The formation energy and volume per atom of crystals that contain indium

Calculations with SevenNet-l3i5 in SevenNet 0.13.0 give the formation energy and volume per atom of the 18 crystals that contain indium listed in the table below. The mean atomic mass needs no calculation of this kind, since the formula determines it.

```
crystal        structure  formation energy (eV/atom)  volume per atom (Å³)  mean atomic mass (u)
Mn6AlIn             Pm-3                        0.06                12.514                    59
GaInTe2             P2/m                       -0.25                28.953                   110
Li3In              Fm-3m                       -0.26                18.309                    34
Al3GaIn2As3N3         Cm                       -0.26                18.585                    54
Al2In4As5P            Cm                       -0.32                27.035                    77
AlGaInAs3             Cm                       -0.36                25.611                    73
Al2Ga2InAs5           Cm                       -0.38                24.863                    68
ZnIn2Te4             I-4                       -0.40                35.048                   115
AlInAsP             Pmm2                       -0.40                24.930                    62
InCuPd2          Heusler                       -0.40                15.754                    98
InRh           CsCl type                       -0.45                17.063                   109
Sc2GaInN4           P2/m                       -0.88                11.548                    41
Sc3AlIn2N6          P31m                       -1.04                14.244                    40
GaInAg2O4           P2/c                       -1.13                13.947                    58
Y3InN4              C2/m                       -1.23                14.436                    55
Li2ScInO4          I-4m2                       -2.34                10.919                    30
TaInO4              P2/c                       -2.35                12.535                    60
CsHf2InO6         P4/mmm                       -2.43                14.336                    70
```

On the whole, the mean atomic mass is higher where the volume per atom is larger. This is a tendency, not a strict law. Exceptions exist, and Li3In and TaInO4 provide one. Although Li3In has the larger volume per atom of the two, 18.309 Å³ against 12.535 Å³, its mean atomic mass of 34 u is lower than that of TaInO4, 60 u.

The comparison of Al3GaIn2As3N3 with CsHf2InO6 likewise runs against the trend. The volume per atom of Al3GaIn2As3N3 is larger (18.585 Å³ versus 14.336 Å³), but its mean atomic mass of 54 u is lower than the 70 u of CsHf2InO6. The largest volume per atom in the table belongs to ZnIn2Te4 (35.048 Å³), the smallest to Li2ScInO4 (10.919 Å³). The 3 crystals that contain scandium have a mean volume per atom of 12.237 Å³, the others one of 20.261 Å³.